Here are 20 crystals that contain fluorine together with their minimum direct gap, density, effective hole mass and effective electron mass. These values are calculated, not measured: the method is PBEsol, and the program is VASP.

| crystal | structure | minimum direct gap (eV) | density (g/cm³) | hole mass (mₑ) | electron mass (mₑ) |
|---|---|---|---|---|---|
| Cs2ClF | P4/mbm | 4.77 | 4.306 | 1.28 | 0.40 |
| KPbF3 | cubic perovskite | 2.84 | 4.651 | 0.33 | 0.78 |
| NbSe2F | P2_12_12_1 | 0.53 | 4.688 | 0.71 | 0.64 |
| YOF | R-3m | 4.94 | 5.322 | 2.62 | 1.33 |
| PbIF | P4/nmm | 1.80 | 7.486 | 0.85 | 0.35 |
| Y4N3F3 | C2 | 1.87 | 4.901 | 2.31 | 0.57 |
| SrAgSF | P4/nmm | 1.22 | 5.629 | 0.74 | 0.32 |
| HfSnN2F2 | P-4m2 | 1.72 | 8.537 | 1.57 | 0.34 |
| Rb2KInF6 | Fm-3m | 5.46 | 3.835 | 2.13 | 0.55 |
| Mg2Zn2OF6 | Pmmn | 3.68 | 4.390 | 2.80 | 0.45 |
| Cs2CuBiF6 | Fm-3m | 1.53 | 6.001 | 1.18 | 0.83 |
| Na2ScInF6 | Fm-3m | 2.41 | 2.958 | 0.93 | 0.78 |
| InF | rock salt | 0.66 | 5.571 | 0.18 | 0.14 |
| Rb2NaBiF6 | P4/mmm | 3.27 | 4.484 | 0.53 | 0.54 |
| HfGaN2F | P-6m2 | 1.56 | 8.154 | 0.26 | 0.21 |
| Ca2PF | P-3m1 | 0.42 | 2.478 | 0.42 | 0.21 |
| Rb2KBiF6 | Fm-3m | 4.75 | 4.153 | 1.88 | 2.57 |
| NaF | rock salt | 6.18 | 2.812 | 2.34 | 0.56 |
| Cs2Cd2Br3F3 | R-3m | 0.69 | 5.217 | 0.48 | 0.22 |
| ScH2F | P4/mmm | 2.00 | 1.825 | 0.63 | 0.93 |

If we sort by effective hole mass, Mg2Zn2OF6 comes out on top with 2.80 mₑ and InF ends up last with 0.18 mₑ. There is a clear tendency here: where the minimum direct gap is larger, the effective hole mass is usually larger too. Compare KPbF3 and Cs2CuBiF6. KPbF3 has the larger minimum direct gap, 2.84 eV against 1.53 eV. But its effective hole mass, 0.33 mₑ, is smaller than the 1.18 mₑ of Cs2CuBiF6.